We calculated the surface energy, work function and mean nearest-neighbour distance of 11 films that contain silicon. The method was PBE, and the program was the unnamed code.

| crystal | crystal structure | film | surface energy (J/m²) | work function (eV) | mean nearest-neighbour distance (Å) |
|---|---|---|---|---|---|
| TiVCo2Si2(100) | Pmn2_1 | 7.2 Å | 2.78 | 4.5 | 2.31 |
| VCoSi(110) | half-Heusler | 5.7 Å | 2.69 | 4.4 | 2.28 |
| VSi2(0001) | P6_422 | 10.6 Å | 2.16 | 4.1 | 2.48 |
| Mn2SiGe(001) | P2_1 | 13.8 Å | 1.80 | 4.3 | 2.34 |
| NiPtSiGe(010) | Pmc2_1 | 17.9 Å | 1.72 | 4.7 | 2.38 |
| TaWSi2Ge2(100) | C2/m | 4.1 Å | 1.57 | 4.4 | 2.56 |
| CoIrSi2(001) | P2_1 | 9.2 Å | 1.48 | 4.6 | 2.36 |
| CoNiSi3Ge(11-20) | R3m | 5.8 Å | 1.35 | 4.8 | 2.34 |
| NiSi2(110) | fluorite | 13.5 Å | 1.10 | 4.7 | 2.32 |
| SnGeSiC(11-20) | R3m | 9.4 Å | 1.04 | 4.5 | 2.07 |
| Ni3IrSi2Ge2(100) | I4mm | 9.3 Å | 0.93 | 4.8 | 2.37 |

The mean nearest-neighbour distance ranges from 2.07 Å for SnGeSiC(11-20) to 2.56 Å for TaWSi2Ge2(100). No clear pattern connects the mean nearest-neighbour distance with the work function in this table.